### Calculated values of net spin moments per atom for crystals that contain arsenic

This table holds calculated values, not measured ones: the net spin moments per atom of 12 crystals that contain arsenic, obtained with r2SCAN in VASP. The geometries were fixed in advance by a relaxation with PBEsol, and these calculations used them as they were. The mean atomic mass is not a result of the calculations. It follows from the formula.

| crystal | mean atomic mass (u) | net moment per atom (μB) |
|---|---|---|
| VCoAs2 (Pmn2_1) | 64.93 | 0.52 |
| CrOsSb3As (Pm) | 113.74 | 0.33 |
| Mn2Cu2BiAs (P4mm) | 86.81 | 1.45 |
| TiAs (P6_3/mmc) | 61.39 | 0.25 |
| Na2Mn2SbAs (P4mm) | 58.76 | 1.22 |
| SrEuAsI (R3m) | 110.35 | 1.75 |
| VNiAs2 (Pmn2_1) | 64.87 | 0.26 |
| BaMnAsF (P4/nmm) | 71.55 | 0.00 |
| Ce2BeAs2Te (P-6m2) | 94.45 | 0.33 |
| FeRuAs2O6 (R3m) | 40.28 | 0.47 |
| CsMnAs (P4/nmm) | 87.59 | 0.00 |
| KCrSbAsS7 (P1) | 46.56 | 0.27 |

Knowing the mean atomic mass of a crystal in this table tells me little about its net spin moment per atom. Mn2Cu2BiAs and CsMnAs have nearly the same mean atomic mass, 86.81 u and 87.59 u, but clearly different net spin moments per atom: 1.45 μB and 0.00 μB.